## Calculated mean nearest-neighbour distance and density of states near the Fermi level of crystals that contain chromium

Consider the 9 crystals that contain chromium in the table below, whose mean nearest-neighbour distance and density of states near the Fermi level have been obtained from SCAN calculations run in VASP. Note that the column for the mean atomic mass comes from the formula alone and not from the calculations.

```
crystal          structure  mean nearest-neighbour distance (Å)  mean atomic mass (u)  DOS within 0.2 eV of the Fermi level (states/eV per atom)
TaCr2WP4              Amm2                                 2.36                 74.08                                                       0.38
NbCrW2C4              Pmm2                                 2.14                 70.08                                                       0.35
CrMo3CN3                Pm                                 2.11                 49.23                                                       0.53
BaCrO3    cubic perovskite                                 2.13                 47.46                                                       0.71
Cr3Si                Pm-3n                                 2.29                 46.02                                                       0.64
TaVCr3N5                Cm                                 2.01                 45.79                                                       0.71
TiCrC                  R3m                                 2.00                 37.29                                                       0.78
CrCS                Pmn2_1                                 1.80                 32.02                                                       0.63
CrC              rock salt                                 2.02                 32.00                                                       1.03
```

Broadly speaking, the crystals with a higher mean atomic mass are also those with a larger mean nearest-neighbour distance, though the link is a tendency rather than a rule. A case that runs against it is CrMo3CN3, whose mean atomic mass of 49.23 u exceeds the 46.02 u of Cr3Si, while its mean nearest-neighbour distance of 2.11 Å is smaller than the value for Cr3Si, 2.29 Å. The mean nearest-neighbour distance is largest for TaCr2WP4, at 2.36 Å, and smallest for CrCS, at 1.80 Å.